The table below lists the volume per atom, band gap and density of 14 crystals that contain nitrogen, all calculated with r2SCAN+D4 in the unnamed plane-wave code.

```
crystal            volume per atom (Å³)  band gap (eV)  density (g/cm³)
BeInN (P2_1/c)                   13.206          0.000              5.8
Al5Ga3As4N4 (Cm)                 16.457          0.000              4.4
AlN (zinc blende)                10.348          3.947              3.3
Ga5InN6 (P3m1)                   11.921          1.222              6.4
Al6AsPN4 (P3m1)                  13.412          0.000              3.3
Ca2AuN (Cmcm)                    19.445          0.000              6.2
KBeN (Cmce)                      13.382          2.001              2.6
Si3N4 (Fd-3m)                     8.190          4.062              4.1
AlIn3N4 (Cm)                     14.061          0.761              6.3
H9C14NO (P2_1/c)                  9.262          0.632              1.5
AlIn3N4 (P-43m)                  14.007          0.872              6.3
Ga2PN (Pmn2_1)                   15.200          0.000              5.0
In6AsPN4 (P3m1)                  18.728          0.000              6.3
GaIn2N3 (P3m1)                   14.056          0.278              6.7
```

On the whole, a larger band gap goes with a smaller volume per atom in this table. Compared with BeInN, AlIn3N4 (Cm) has the larger band gap (0.761 eV against 0.000 eV). Even so, its volume per atom is larger: 14.061 Å³ against 13.206 Å³. A mean band gap of 0.000 eV is found for the 3 crystals that contain phosphorus, compared with 1.252 eV for the others.